**Minimum optical phonon frequency, density of states near the Fermi level and mean nearest-neighbour distance of crystals that contain lithium**

The minimum optical phonon frequency, density of states near the Fermi level and mean nearest-neighbour distance given here for 12 crystals that contain lithium are results of PBEsol calculations carried out with the unnamed code.

| crystal | min. optical phonon at Γ (cm⁻¹) | DOS within 0.2 eV of the Fermi level (states/eV per atom) | mean nearest-neighbour distance (Å) |
|---|---|---|---|
| Li3RuC4 (Immm) | 167.69 | 0.29 | 1.748 |
| LiLaSi3 (I4mm) | −66.41 | 0.37 | 2.604 |
| LiTi2 (P6_3/mmc) | 40.27 | 1.53 | 2.634 |
| Li3Pd (Cu3Au type) | 215.11 | 0.33 | 2.719 |
| LiIn2Ru (Heusler) | 147.10 | 0.49 | 2.783 |
| LiSc2Ru (Heusler) | 160.06 | 0.68 | 2.796 |
| LiSc2Rh (Heusler) | 151.14 | 0.62 | 2.807 |
| LiAgAuSn (F-43m) | 102.39 | 0.23 | 2.835 |
| LiScAuSn (F-43m) | 110.72 | 0.54 | 2.865 |
| Li7Mg (P-6m2) | 97.09 | 0.49 | 3.027 |
| LiMg7 (P-6m2) | 101.72 | 0.39 | 3.117 |
| LiIn2Sn (Heusler) | 77.10 | 0.64 | 3.153 |

Among the crystals listed, the density of states near the Fermi level is highest for LiTi2 at 1.53 states/eV per atom and lowest for LiAgAuSn at 0.23 states/eV per atom. No systematic connection between the density of states near the Fermi level and the minimum optical phonon frequency can be made out from the values listed.

Any phonon frequency shown as negative is to be read as imaginary. An imaginary frequency is taken to mean that the structure is not stable in this form.